Crystals that contain bismuth: formation energy, Debye temperature, longitudinal speed of sound and minimum optical phonon frequency

Below are 16 crystals that contain bismuth with their formation energy, Debye temperature, longitudinal speed of sound and minimum optical phonon frequency. Each value was calculated in MACE with MACE-MPA-0.

| crystal | structure | formation energy (eV/atom) | elastic Debye temperature (K) | longitudinal speed of sound (km/s) | min. optical phonon at Γ (cm⁻¹) |
|---|---|---|---|---|---|
| HfCoBi | half-Heusler | −0.3469 | 282.4 | 4.3 | 138.39 |
| NaZr2BiO6 | R3 | −2.7175 | 422.2 | 5.6 | 107.99 |
| TiMnBiAs | P3m1 | −0.2578 | 278.2 | 3.9 | 105.23 |
| RuBiO3 | R3c | −1.1020 | 283.5 | 4.3 | 89.59 |
| AlRuBi2O6 | R-3 | −1.6111 | 335.1 | 4.5 | 87.40 |
| Lu2BiAs | R-3m | −1.0884 | 213.1 | 3.4 | 84.77 |
| NiAuBi2 | P-3m1 | −0.0713 | 174.4 | 3.0 | 71.28 |
| Zr2AlBiTe2 | P-4m2 | −0.6255 | 290.3 | 4.3 | 69.28 |
| Ca8Bi3SbO2 | Amm2 | −1.5781 | 280.8 | 4.2 | 59.37 |
| Mn4Bi3As | P-6m2 | 0.1043 | 207.8 | 3.3 | 53.49 |
| Ga12BiSb4AsP6 | Cm | −0.2228 | 265.4 | 4.3 | 51.56 |
| NaBiTe2 | Fdd2 | −0.5314 | 142.4 | 2.4 | 29.84 |
| HgSiBiN | P3m1 | 0.4424 | 146.9 | 2.9 | 26.10 |
| Y4BiAsO4 | C2/m | −2.7516 | 269.7 | 4.5 | 25.31 |
| CuBiO2 | Pnma | −0.8474 | 198.6 | 3.5 | 16.01 |
| LiHf2BiO6 | Fm-3m | −2.6479 | 406.7 | 5.7 | −265.70 |

As a rule of thumb, a higher longitudinal speed of sound comes with a higher Debye temperature in this table. Some crystals do not follow it. Compare Y4BiAsO4 and HfCoBi. Y4BiAsO4 has the higher longitudinal speed of sound, 4.5 km/s against 4.3 km/s. But its Debye temperature is lower, 269.7 K against 282.4 K. Of the crystals listed, 7 contain oxygen. On average their Debye temperature is 313.8 K. The other crystals average 222.3 K. The Debye temperature is highest for NaZr2BiO6 and lowest for NaBiTe2. The values are 422.2 K and 142.4 K. A negative phonon frequency in this table is an imaginary frequency. It shows that the structure, as given, is not stable.